**Films with (100) faces: electron affinity, ionisation energy and band gap**

This table holds electron affinity, ionisation energy and band gap of 9 films with (100) faces. None of it is measured. I calculated everything with r2SCAN+rVV10 in VASP 6.6.1. Before computing the values, I relaxed the structures with PBE.

```
crystal          crystal structure                   film  electron affinity (eV)  ionisation energy (eV)  band gap (eV)
ZrO2(100)                 P4_2/nmc                  9.1 Å                   1.978                   5.322          3.344
YScN2(100)                       –  8 Å, Y at the surface                   2.704                   2.883          0.179
Tl2CdSnTe4(100)              I-42m                 13.0 Å                   4.521                   5.616          1.095
Si3Pb2C5(100)                   C2                 15.0 Å                   3.118                   4.170          1.052
In3SbP2(100)                  Imm2                  8.7 Å                   3.901                   5.232          1.331
NbVO4(100)                    Imm2                  8.0 Å                   4.469                   4.740          0.271
Al5As2N3(100)                I-4m2                  7.1 Å                   3.713                   3.935          0.222
TiO2(100)                 P4_2/mnm                 11.6 Å                   5.616                   8.031          2.415
AlNO4(100)                     I-4                  6.9 Å                   4.576                   7.267          2.692
```

Where the band gap is larger, the ionisation energy is mostly higher as well. Compare ZrO2(100) and TiO2(100). The band gap of ZrO2(100) is larger (3.344 eV against 2.415 eV), but its ionisation energy, 5.322 eV, is lower than that of TiO2(100), 8.031 eV.